## Minimum direct gap, birefringence, electronic permittivity and maximum zone-centre phonon frequency without LO shift of crystals of two elements

Calculations with PBE+D3(BJ) in the unnamed plane-wave code gave the minimum direct gap, birefringence, electronic permittivity and maximum zone-centre phonon frequency without LO shift of 8 crystals of two elements. The table below shows the results.

| crystal | minimum direct gap (eV) | birefringence, extraordinary less ordinary index | electronic relative permittivity | max. phonon at Γ, no LO shift (cm⁻¹) |
|---|---|---|---|---|
| AsF5 (I4/m) | 4.0 | 0.092 | 2.09 | 728.0 |
| KF (rock salt) | 6.2 | 0.000 | 1.98 | 183.0 |
| CdCl2 (fluorite) | 2.5 | 0.000 | 4.36 | 198.8 |
| BAs (zinc blende) | 3.3 | 0.000 | 9.74 | 696.0 |
| TaF5 (I4/m) | 5.2 | -0.004 | 2.27 | 695.5 |
| SnF4 (I4/mmm) | 3.4 | -0.008 | 2.45 | 650.0 |
| Al2O3 (R-3) | 5.9 | -0.042 | 3.15 | 730.1 |
| AlS (P6_3mc) | 2.4 | -0.342 | 6.00 | 500.7 |

The minimum direct gap does not follow the maximum zone-centre phonon frequency without LO shift in any clear way here. The maximum zone-centre phonon frequency without LO shift ranges from 183.0 cm⁻¹ for KF to 730.1 cm⁻¹ for Al2O3. A similar maximum zone-centre phonon frequency without LO shift does not mean a similar minimum direct gap. AsF5 and Al2O3 have a maximum zone-centre phonon frequency without LO shift of 728.0 cm⁻¹ and 730.1 cm⁻¹, but a minimum direct gap of 4.0 eV and 5.9 eV.